### Calculated minimum direct gap and surface energy of films with (11-20) faces

Below, the minimum direct gap and surface energy are listed for 6 films with (11-20) faces. These values were obtained from calculations with PBEsol in the unnamed plane-wave code.

```
crystal            crystal structure    film  minimum direct gap (eV)  surface energy (J/m²)
AlP(11-20)                  wurtzite  17.4 Å                    1.726                   0.91
AlGa2SbAs2(11-20)               P3m1   8.2 Å                    1.197                   0.61
AlGa2InSb4(11-20)                R3m   8.8 Å                    0.984                   0.50
Ga3SbAsP(11-20)                 P3m1   4.1 Å                    1.595                   0.50
K2PtC2(11-20)                  P-3m1   7.6 Å                    0.341                   0.43
Pb5TeSeS3(11-20)                 R3m   8.6 Å                    1.167                   0.34
```

The minimum direct gap and the surface energy broadly rise together: the crystals with a larger minimum direct gap mostly have a higher surface energy. Against this tendency, Ga3SbAsP(11-20) has a larger minimum direct gap than AlGa2SbAs2(11-20) (1.595 eV against 1.197 eV) and still a lower surface energy (0.50 J/m² against 0.61 J/m²). The minimum direct gap is largest for AlP(11-20) (1.726 eV) and smallest for K2PtC2(11-20) (0.341 eV).